### Computed net spin moments per atom for crystals that contain manganese

The following table gives net spin moments per atom for 16 crystals that contain manganese. The values were obtained with r2SCAN, as implemented in VASP 6.6.1. The geometries were taken from an earlier relaxation with PBE+U. Mean atomic masses are obtained from the chemical formula, not from the calculations.

```
crystal,structure,mean atomic mass (u),net moment per atom (μB)
Na6Mn2O7,Pc,23.99,0.40
K2Mn2Si2O7,P-31m,27.40,0.00
RbMg3MnF9,P-6c2,27.45,0.36
K2MnCoF8,P2_1/c,28.67,0.00
Ca2ScMnO5,Ima2,28.89,0.44
K2MnCoF7,Imma,29.55,0.09
Ca5Mn4O9,Cm,31.34,0.00
K5MnO4,Pmn2_1,31.44,0.40
V2Mn2InO10,C2/m,32.44,0.47
Mn4ZnNi3O12,R-3,32.66,0.30
MnNiGeO4,Imma,35.75,0.00
Mn2CoSn3O9,C2/c,44.60,0.00
Sr3Mn2O5,Immm,45.27,0.77
Hf2MnCuF11,C2/m,45.63,0.33
LuMn2O4,I4_1/a,49.83,0.00
La8MnNi3O17,C2,55.66,0.31
```

K2MnCoF8 and Ca2ScMnO5 have almost the same mean atomic mass (28.67 u and 28.89 u) but clearly different net spin moment per atom (0.00 μB and 0.44 μB). For these crystals, the mean atomic mass and the net spin moment per atom appear unrelated. The 3 crystals that contain cobalt have a mean net spin moment per atom of 0.03 μB. For the others, the mean is 0.29 μB.